**Crystals that contain germanium, calculated elastic constant C13 and volume per atom**

The table below holds elastic constant C13 and volume per atom for 10 crystals that contain germanium. All values were calculated with PBE+D3(BJ) using CP2K.

```
crystal    structure  C13 (GPa)  volume per atom (Å³)
Ge3C            P3m1         36                  17.5
RbGeIBr2      P4/mmm          7                  35.4
GeSn2C         P-4m2         49                  22.3
MgGeO3           R-3         72                  10.1
SrCaGe2O6     P4/mmm         95                  11.1
SrGe2PbO6     P4/mmm         97                  11.7
Ba3Ge2      P4_32_12         20                  34.8
GePbP2           R3m          6                  27.3
ZnGeN2           R3m         75                  11.8
ZnGeN2         P-6m2         -6                  13.2
```

Of all entries, SrGe2PbO6 has the highest elastic constant C13 and ZnGeN2 (P-6m2) the lowest (97 GPa and -6 GPa). Where the volume per atom is larger, the elastic constant C13 is mostly lower. Ba3Ge2 vs ZnGeN2 (P-6m2): the volume per atom of Ba3Ge2 is larger (34.8 Å³ vs 13.2 Å³), its elastic constant C13 higher (20 GPa vs -6 GPa). Contrary to the trend. Crystals that contain oxygen: 3, mean elastic constant C13 88 GPa. All others: mean 27 GPa.